Longitudinal speed of sound and minimum direct gap for crystals with the wurtzite structure

For 13 crystals with the wurtzite structure, CP2K 2026.2 calculations at the LDA level give the longitudinal speed of sound and minimum direct gap shown below.

| crystal | longitudinal speed of sound (km/s) | minimum direct gap (eV) |
|---|---|---|
| CdSe | 3.7 | 0.4 |
| CdS | 4.2 | 0.9 |
| AlSb | 4.8 | 1.1 |
| SiSn | 5.1 | 0.3 |
| ZnO | 6.0 | 0.7 |
| GaP | 6.2 | 1.3 |
| SiGe | 6.4 | 0.6 |
| GaN | 7.5 | 2.0 |
| MgO | 8.0 | 3.2 |
| GeC | 8.3 | 3.7 |
| AlN | 10.6 | 4.6 |
| SiC | 12.2 | 4.0 |
| BN | 16.2 | 8.3 |

As minimum direct gap rises, longitudinal speed of sound mostly rises too. Against this tendency, the minimum direct gap of AlSb exceeds that of SiGe (1.1 eV against 0.6 eV), while its longitudinal speed of sound is lower: 4.8 km/s against 6.4 km/s. The tendency also fails for CdS and SiSn. Although the minimum direct gap of CdS is larger (0.9 eV against 0.3 eV), its longitudinal speed of sound is lower (4.2 km/s against 5.1 km/s).